Minimum optical phonon frequency and elastic constant C44 for a set of crystals of space group P4/mmm that contain germanium

Listed here are 8 crystals of space group P4/mmm that contain germanium with their minimum optical phonon frequency and elastic constant C44, calculated with MACE-MPA-0 in MACE.

| crystal | min. optical phonon at Γ (cm⁻¹) | C44 (GPa) |
|---|---|---|
| TaWGe2 | -135 | 10.1 |
| GeSnSeS | -141 | 13.2 |
| ZrHfSiGe | 79 | 32.1 |
| Mn6GePbC2 | 77 | 56.1 |
| YMn2Ge2C | -82 | 65.0 |
| VWGe4 | 105 | 101.9 |
| TaWGe4 | 90 | 109.6 |
| NbWGe4 | 100 | 110.9 |

The minimum optical phonon frequency is highest for VWGe4 and lowest for GeSnSeS. The elastic constant C44 and the minimum optical phonon frequency tend to rise together. For YMn2Ge2C and ZrHfSiGe the order is not as expected. YMn2Ge2C has a higher elastic constant C44 (65.0 GPa against 32.1 GPa) and a lower minimum optical phonon frequency (-82 cm⁻¹ against 79 cm⁻¹). Going down the group, the minimum optical phonon frequency drops step by step: VWGe4 105 cm⁻¹, NbWGe4 100 cm⁻¹, TaWGe4 90 cm⁻¹. In the table, imaginary phonon frequencies are given with a negative sign. Any structure with such a frequency is unstable in this form.